## Computed ionisation energy and band gap of some films with (110) faces

The table below lists the ionisation energy and band gap of 7 films with (110) faces, as calculated with RPBE in SIESTA 5.4.2. The crystal structures had been relaxed beforehand with another method, PBE.

| crystal | crystal structure | film | ionisation energy (eV) | band gap (eV) |
|---|---|---|---|---|
| GeSn(110) | zinc blende | 4.4 Å, H-capped | 4.85 | 1.641 |
| GaInN2(110) | I-42d | 5.1 Å | 4.87 | 0.708 |
| ZrSiO4(110) | I4_1/amd | 7.1 Å | 7.54 | 4.026 |
| Si2N2O(110) | Cmc2_1 | 18.9 Å | 6.59 | 3.704 |
| LiCuO(110) | I4/mmm | 6.0 Å | 3.90 | 1.834 |
| GaCuSe2(110) | I-42d | 4.0 Å | 5.48 | 2.021 |
| AlCuSe2(110) | I-42d | 4.0 Å | 5.64 | 2.630 |

As a rule, though not always, the crystals whose ionisation energy is higher are also those whose band gap is larger. Compare GaInN2(110) with LiCuO(110). The ionisation energy of GaInN2(110) is 4.87 eV, that of LiCuO(110) 3.90 eV, and yet the band gap of GaInN2(110) (0.708 eV) is smaller than that of LiCuO(110) (1.834 eV).